# The distance to the site's neighbours and substitution energy of tantalum-doped crystals

The following data cover 13 tantalum-doped crystals. Their distance to the site's neighbours and substitution energy were calculated with PET-MAD-S 1.6, using UPET.

```
crystal    crystal structure                      defect  mean distance to neighbours (Å)  substitution energy (eV)
TiN                rock salt  Ta-doped, cell of 32 atoms                           2.1418                       1.7
Sc                       fcc  Ta-doped, cell of 27 atoms                           3.1915                       0.7
HfNbC2                P4/mmm  Ta-doped, cell of 32 atoms                           2.2319                       0.6
YIr2Si2               P4/nmm  Ta-doped, cell of 30 atoms                           3.1093                       3.0
TiAg                  P4/nmm  Ta-doped, cell of 32 atoms                           2.8897                       0.4
MoSi2                 P6_222  Ta-doped, cell of 27 atoms                           2.6273                       0.3
NbMoN2                  P3m1  Ta-doped, cell of 32 atoms                           2.2596                       0.1
HfTiCN                   R3m  Ta-doped, cell of 28 atoms                           2.2246                       1.1
Hf4Co7Ge6              Im-3m  Ta-doped, cell of 34 atoms                           2.7441                       1.3
NbN                  WC type  Ta-doped, cell of 36 atoms                           2.2216                       0.0
Hf5NbC6                P-3m1  Ta-doped, cell of 48 atoms                           2.2520                      -0.2
HfTiSi4                 P2/c  Ta-doped, cell of 24 atoms                           2.7226                       0.0
TiAs                P6_3/mmc  Ta-doped, cell of 32 atoms                           2.6113                       1.3
```

Judged from this table, substitution energy and distance to the site's neighbours are not related in any obvious manner. The largest distance to the site's neighbours in the table belongs to Ta-doped Sc, at 3.1915 Å, and the smallest to Ta-doped TiN, at 2.1418 Å. Each defect is neutral. Its energy is given for exchange of atoms with the pure elements.